# Results for crystals that contain selenium: band gaps

The table below lists the band gaps of 14 crystals that contain selenium, which I calculated with r2SCAN in VASP 6.6.1. The crystal structures had been relaxed beforehand with a different method, PBE. Unlike the other values, the mean atomic mass follows from the chemical formula and not from the calculations.

| crystal | mean atomic mass (u) | band gap (eV) |
|---|---|---|
| CaSeO3 (Pnma) | 33.41 | 4.52 |
| BaPbTeSe (R3m) | 137.78 | 1.97 |
| Cs5AgSe2S (Cm) | 106.94 | 1.19 |
| GaTlTeSe (Fmmm) | 120.17 | 0.79 |
| Pb2SeS (Pmm2) | 131.36 | 0.76 |
| Ge2SnTe2Se (P3m1) | 99.69 | 0.66 |
| Cd2SeS (C2/m) | 83.96 | 0.55 |
| Y2InTlSe2O2 (Pmm2) | 85.87 | 0.52 |
| Hg2PbSeS2 (P3m1) | 125.25 | 0.47 |
| HgSe (zinc blende) | 139.78 | 0.00 |
| Ta2GeSe (Imm2) | 128.38 | 0.00 |
| Sr2Zr2TeSe5 (Amm2) | 88.01 | 0.00 |
| ZrHfTiSe6 (P3m1) | 87.93 | 0.00 |
| Hg5TeSe4 (I-4m2) | 144.64 | 0.00 |

I can make out no clear relation between mean atomic mass and band gap in this table. The mean atomic mass hardly separates BaPbTeSe from HgSe, at 137.78 u and 139.78 u, while the band gap does, at 1.97 eV and 0.00 eV.